## Effective hole mass and band gap in a set of crystals of four elements

We calculated the effective hole mass and band gap of 7 crystals of four elements with PBE, using CP2K. The table shows the results.

```
crystal	structure	hole mass (mₑ)	band gap (eV)
GeSnTeS	R3m	0.17	0.47
KGe2BiP4	I-4	0.60	0.30
Ba3V2CdO9	P-3m1	1.14	1.37
K2VAgS4	Fddd	1.31	1.32
Sc2Al3BN6	P3m1	1.56	2.49
Ta2SbAsO8	Pnn2	3.12	2.87
Li2TaOF5	P3_1	3.37	4.72
```

As a tendency, the band gap increases with the effective hole mass, so crystals with a larger effective hole mass mostly show a larger band gap. KGe2BiP4 goes against this tendency: its effective hole mass is larger than that of GeSnTeS (0.60 mₑ against 0.17 mₑ), yet its band gap is smaller (0.30 eV against 0.47 eV). For the 3 crystals that contain oxygen, the mean band gap comes to 2.99 eV. The remaining crystals have a mean of 1.15 eV.